# Densities of states near the Fermi level, computed for crystals that contain germanium

Quantum ESPRESSO calculations with rev-vdW-DF2 supplied the densities of states near the Fermi level of the 11 crystals that contain germanium tabulated below. Unlike the other columns, the mean atomic mass requires no calculation beyond the formula.

| crystal | structure | DOS within 0.2 eV of the Fermi level (states/eV per atom) | mean atomic mass (u) |
|---|---|---|---|
| GePb2C | P-6m2 | 0.848 | 124.8 |
| ZrGeSnC | P3m1 | 0.622 | 73.6 |
| ZnGeSb2 | P-4m2 | 0.444 | 95.4 |
| Mg2CdGeSe4 | Cm | 0.039 | 68.7 |
| GePbSe3 | R3m | 0.467 | 103.3 |
| Si2GeC2 | R3m | 0.227 | 30.6 |
| VInGeC | R3m | 0.344 | 62.6 |
| GePbH8 | Amm2 | 0.186 | 28.8 |
| CdGe2SnTe5 | P3m1 | 0.599 | 112.7 |
| Cd3GeO4 | Cm | 0.190 | 59.2 |
| Ge2Pb5C3 | P3m1 | 0.288 | 121.7 |

Crystals with a higher density of states near the Fermi level tend to have a higher mean atomic mass as well. Compared with Ge2Pb5C3, ZrGeSnC has a higher density of states near the Fermi level, 0.622 states/eV per atom against 0.288 states/eV per atom. Even so, its mean atomic mass of 73.6 u is lower than that of Ge2Pb5C3, 121.7 u. The density of states near the Fermi level ranges from 0.039 states/eV per atom for Mg2CdGeSe4 to 0.848 states/eV per atom for GePb2C.